Density, mean nearest-neighbour distance and maximum zone-centre phonon frequency without LO shift of crystals that contain nitrogen

Here we give the density, mean nearest-neighbour distance and maximum zone-centre phonon frequency without LO shift for 10 crystals that contain nitrogen. These are calculated values, obtained with SevenNet-0 in SevenNet. Whether all of these crystals can be made is not something calculations of this kind can answer. Some of them exist only on paper.

```
crystal            density (g/cm³)  mean nearest-neighbour distance (Å)  max. phonon at Γ, no LO shift (cm⁻¹)
Al4InBN6 (P3m1)                4.1                               1.8440                               1115.19
Sc2AlN3 (C2/m)                 4.2                               2.1404                                765.07
YAl7N8 (Cmmm)                  4.4                               2.0034                                876.08
YScAlN3 (P3m1)                 4.8                               2.2289                                669.46
NbCr2CN2 (P3m1)                6.8                               2.0913                                711.24
Zr3CrMo2N6 (P3m1)              7.7                               2.1937                                632.70
TiMo2N (P6_3/mmc)              8.0                               2.2963                                557.93
NbN (NiAs type)                8.1                               2.2248                                498.51
TaInN2F2 (P-4m2)               8.6                               2.0785                                618.35
Hf2TiN2 (R3m)                 10.8                               2.2063                                515.36
```

The highest maximum zone-centre phonon frequency without LO shift in the table, 1115.19 cm⁻¹, is found for Al4InBN6. At the other end, NbN has the lowest maximum zone-centre phonon frequency without LO shift, 498.51 cm⁻¹. Crystals with a higher density tend to have a lower maximum zone-centre phonon frequency without LO shift, though not without exceptions. The trend has exceptions. YAl7N8 has a higher density than Sc2AlN3 (4.4 g/cm³ against 4.2 g/cm³), yet its maximum zone-centre phonon frequency without LO shift, 876.08 cm⁻¹, is higher than that of Sc2AlN3, 765.07 cm⁻¹. Averaged over the 4 crystals that contain aluminium, the maximum zone-centre phonon frequency without LO shift is 856.45 cm⁻¹. For the remaining crystals the mean is 589.01 cm⁻¹.